Table: bulk modulus, elastic constant C44 and volume per atom of crystals that contain sodium

The 12 crystals that contain sodium in the following table were each treated with PET-OMAD-S in UPET 0.3.1, and the table shows the calculated bulk modulus, elastic constant C44 and volume per atom.

```
crystal           structure  bulk modulus (GPa)  C44 (GPa)  volume per atom (Å³)
CsNa2              P6_3/mmc                   4        1.9                53.821
NaInS2                I-42d                  27       14.4                26.306
Na3BiSe4              I-43m                  23        6.3                25.352
NaAsSe2                 R3m                  42       13.0                23.047
NaAgCl2                P3m1                  34       15.0                21.075
Na2InAgP2             P-4m2                  43       17.2                21.017
NaTl2RhF6             Fm-3m                  47       13.1                15.260
NaIO4                I4_1/a                  28       10.1                14.447
NaSb3O9              P6/mmm                 136       24.1                14.433
NaZnF3     cubic perovskite                  82       23.3                12.735
NaInO2                 R-3m                  93       42.2                12.476
Na2TiWO6                 R3                 117       35.1                11.265
```

Of the crystals in the table, NaSb3O9 has the highest bulk modulus (136 GPa) and CsNa2 the lowest bulk modulus (4 GPa). As the volume per atom becomes larger, the bulk modulus mostly becomes lower, with some exceptions. The trend does not hold everywhere. Compare NaAsSe2 and NaIO4, with a volume per atom of 23.047 Å³ and 14.447 Å³ respectively. Although NaAsSe2 has the larger volume per atom, its bulk modulus of 42 GPa is higher than the 28 GPa found for NaIO4. The same is true of NaSb3O9 and NaInO2. With a volume per atom of 14.433 Å³, NaSb3O9 sits above NaInO2 at 12.476 Å³, yet the bulk modulus of NaSb3O9 (136 GPa) is higher than that of NaInO2 (93 GPa). The mean bulk modulus is 94 GPa among the 4 crystals that contain oxygen and 38 GPa among the remainder.

Some of the crystals considered here are hypothetical, and calculations of this sort do not reveal which of them could be made.